Consider 8 crystals of space group P3m1 that contain arsenic. For each of them, elastic constant C12 and lattice parameter a were calculated with SevenNet-0, using SevenNet, and the results are collected in the table.

| crystal | C12 (GPa) | a (Å) |
|---|---|---|
| In3SbAs2 | 29.4 | 4.4824 |
| Cd2AsCl | 35.9 | 4.4750 |
| In3SbAsP | 29.5 | 4.4081 |
| AlIn2SbAs2 | 33.8 | 4.3412 |
| Ga3SbAs2 | 34.1 | 4.1631 |
| Al3SbAs2 | 41.6 | 4.1507 |
| Al2GaAs3 | 44.4 | 4.0563 |
| In2BAs3 | 45.3 | 4.0127 |

Of all entries, In3SbAs2 shows the largest lattice parameter a (4.4824 Å), while In2BAs3 shows the smallest (4.0127 Å). Elastic constant C12 and lattice parameter a tend to move in opposite directions here, a higher elastic constant C12 mostly coming with a smaller lattice parameter a.

Cd2AsCl runs against this trend. Its elastic constant C12 is higher than that of AlIn2SbAs2 (35.9 GPa against 33.8 GPa), yet its lattice parameter a is larger (4.4750 Å against 4.3412 Å). Along Al3SbAs2 4.1507 Å, Ga3SbAs2 4.1631 Å, In3SbAs2 4.4824 Å, where one element moves down its group, the lattice parameter a goes up with each step.